**Results for crystals of space group I4mm that contain palladium: maximum atomic spin moments**

The maximum atomic spin moments of 6 crystals of space group I4mm that contain palladium were computed at the PBEsol level with VASP. The table below gives the results. The mean atomic mass column followed directly from each formula and was not calculated.

| crystal | max. spin moment of an atom (μB) | mean atomic mass (u) |
|---|---|---|
| Al4CoNiPd2 | 0.432 | 54.8 |
| FeCoPd | 2.757 | 73.7 |
| MnFe2CoNi6Pd6 | 3.427 | 76.0 |
| CoNi2Pd2 | 1.837 | 77.8 |
| Fe3CoPd3 | 2.798 | 78.0 |
| EuPdGe3 | 6.512 | 95.3 |

A larger maximum atomic spin moment tended to go with a higher mean atomic mass. FeCoPd and CoNi2Pd2 went against this tendency. FeCoPd had the larger maximum atomic spin moment (2.757 μB against 1.837 μB), yet its mean atomic mass (73.7 u) was lower than that of CoNi2Pd2 (77.8 u). The 3 crystals that contain nickel had a mean maximum atomic spin moment of 1.899 μB. The others had a mean of 4.022 μB. The largest maximum atomic spin moment in the table belonged to EuPdGe3 (6.512 μB), the smallest to Al4CoNiPd2 (0.432 μB).